We calculate the minimum direct gaps of 7 crystals that contain germanium with vdW-DF-cx, using SIESTA, and collect the results in the table below. We take the structures from an earlier relaxation with PBEsol. Unlike the other values, the mean atomic mass follows directly from the formula.

\begin{tabular}{lrrr}
\hline
crystal & structure & mean atomic mass (u) & minimum direct gap (eV) \\
\hline
ZrGeO4 & I4\_1/a & 38.0 & 3.992 \\
Ba2Zr2Ge3O12 & R-3 & 45.6 & 3.301 \\
Zr2HfGeO8 & P-4m2 & 46.8 & 1.052 \\
Ge2N2O & Cmc2\_1 & 37.9 & 2.816 \\
GeO2 & rutile & 34.9 & 1.299 \\
Cs2Ge2Br3Cl3 & P4mm & 75.7 & 0.498 \\
SiGeO4 & I-4 & 27.5 & 4.873 \\
\hline
\end{tabular}

At the top of the range for minimum direct gap stands SiGeO4 with 4.873 eV. At the bottom stands Cs2Ge2Br3Cl3 with 0.498 eV. The table shows a tendency for minimum direct gap to fall where mean atomic mass rises. One departure is seen for ZrGeO4, whose mean atomic mass of 38.0 u is higher than the 34.9 u of GeO2, while its minimum direct gap of 3.992 eV is larger than the 1.299 eV of GeO2.